This table collects calculated Poisson's ratio and lattice parameter b for 9 crystals of space group Cmme. All values come from PET-OMAD-S calculations carried out in UPET.

| crystal | Poisson's ratio | b (Å) |
|---|---|---|
| WMoSi4 | 0.1893 | 7.82 |
| Sc2GeS4 | 0.2364 | 10.29 |
| TiWSi4 | 0.2573 | 7.91 |
| NbWSi4 | 0.2062 | 7.96 |
| HfMoSi4 | 0.2538 | 8.10 |
| YSc2AlN4 | 0.2025 | 8.96 |
| Hf4CN2 | 0.2542 | 9.02 |
| ZrMoSi4 | 0.2754 | 8.10 |
| NbMoSi4 | 0.2061 | 7.96 |

Sorting the crystals by lattice parameter b leaves the Poisson's ratio without any clear pattern.